The table lists the band gap on the k-point mesh, formation energy, net spin moment per atom and volume per atom of 8 crystals of space group Cmcm that contain gold, calculated with PBE+U in VASP. Zero stands for any gap under 0.1 eV.

<table>
<tr><th>crystal</th><th>gap on the k-point mesh (eV)</th><th>formation energy (eV/atom)</th><th>net moment per atom (μB)</th><th>volume per atom (Å³)</th></tr>
<tr><td>Ba4VAuO6</td><td>0.64</td><td>-2.48</td><td>0.167</td><td>19.69</td></tr>
<tr><td>Ca4MnAuO6</td><td>0.49</td><td>-2.46</td><td>0.333</td><td>14.23</td></tr>
<tr><td>CoAuPO4</td><td>0.28</td><td>-1.58</td><td>0.000</td><td>11.79</td></tr>
<tr><td>Na4FeAuO5</td><td>1.97</td><td>-1.54</td><td>0.000</td><td>13.72</td></tr>
<tr><td>CoAuO3</td><td>0.00</td><td>-0.67</td><td>0.001</td><td>12.02</td></tr>
<tr><td>EuIn4Au</td><td>0.00</td><td>-0.39</td><td>1.180</td><td>26.16</td></tr>
<tr><td>GdIn4Au</td><td>0.00</td><td>-0.31</td><td>0.000</td><td>25.00</td></tr>
<tr><td>EuAu5Si3</td><td>0.00</td><td>-0.26</td><td>0.000</td><td>20.17</td></tr>
</table>

- On the whole, the band gap on the k-point mesh is smaller where the formation energy is higher.
- Not all crystals follow this. Na4FeAuO5 has a higher formation energy than Ca4MnAuO6 (-1.54 eV/atom against -2.46 eV/atom) but a larger band gap on the k-point mesh (1.97 eV against 0.49 eV).
- The 5 crystals that contain oxygen have a mean band gap on the k-point mesh of 0.68 eV, the others one of 0.00 eV.

Calculations of this kind do not show whether all of these crystals can be made, and some exist only on paper.